The table lists Fermi velocity and lattice parameter a for 7 crystals of the CdI2 type that contain sulfur, calculated with rev-vdW-DF2 in VASP.

| crystal | mean Fermi velocity (×10⁵ m/s) | a (Å) |
|---|---|---|
| VS2 | 3.16 | 3.166 |
| MoS2 | 3.84 | 3.189 |
| CrS2 | 2.70 | 3.310 |
| NbS2 | 4.60 | 3.345 |
| TaS2 | 5.37 | 3.349 |
| RuS2 | 2.26 | 3.404 |
| PdS2 | 4.39 | 3.587 |

Of all entries, VS2 shows the smallest lattice parameter a, 3.166 Å, and PdS2 the largest lattice parameter a, 3.587 Å. Knowing the lattice parameter a of a crystal here says little about its Fermi velocity. Down one group, the lattice parameter a rises at each step: VS2 3.166 Å, NbS2 3.345 Å, TaS2 3.349 Å.